## Comparing maximum gap near the Fermi level and distance to the site's neighbours across point defects in crystals that contain calcium

This table covers 13 point defects in crystals that contain calcium. For each one it gives the maximum gap near the Fermi level and distance to the site's neighbours. We calculated these with PBE, using VASP.

| crystal | crystal structure | defect | max. gap near the Fermi level (eV) | mean distance to neighbours (Å) |
|---|---|---|---|---|
| CaClF | Pmmn | 25% Se, +1.2% biaxial strain in the (100) plane | 3.764 | 3.226 |
| CaF2 | Pnma | In-doped, cell of 24 atoms | 3.522 | 2.420 |
| Rb2CaSnCl6 | R3 | Tl-doped, cell of 30 atoms | 3.488 | 3.322 |
| CaSc2SnO6 | R3 | Y-doped, cell of 40 atoms | 3.368 | 2.264 |
| CaAs2O6 | P-31m | Sn-doped, cell of 27 atoms | 3.074 | 2.075 |
| SrCaH4 | Pmn2_1 | 6.25% O | 2.839 | 2.385 |
| CaBi2O4 | Imma | Si-doped, cell of 28 atoms | 1.691 | 1.695 |
| Ca2TeSe | R-3m | Cl-doped, cell of 28 atoms | 1.644 | 3.129 |
| Ca4ZnO5 | I4/m | 8.33% Ga | 1.639 | 2.405 |
| CaCdSeS | Pmm2 | 12.5% Ga | 1.528 | 2.514 |
| CsCaYTe3 | Cmcm | S-doped, cell of 36 atoms | 1.457 | 2.777 |
| Ca2PI | R-3m | 25% Se | 1.323 | 3.139 |
| CaCd2P2 | P-3m1 | S-doped, cell of 30 atoms | 0.679 | 2.903 |

In the table, the maximum gap near the Fermi level ranges from 0.679 eV for S-doped CaCd2P2 to 3.764 eV for CaClF with 25% Se. So CaClF with 25% Se has the largest maximum gap near the Fermi level and S-doped CaCd2P2 the smallest maximum gap near the Fermi level. In this table, the distance to the site's neighbours and the maximum gap near the Fermi level do not seem to be related. In-doped CaF2 and Ca4ZnO5 with 8.33% Ga have almost the same distance to the site's neighbours, 2.420 Å and 2.405 Å. But their maximum gap near the Fermi level is clearly different: 3.522 eV for In-doped CaF2 and 1.639 eV for Ca4ZnO5 with 8.33% Ga.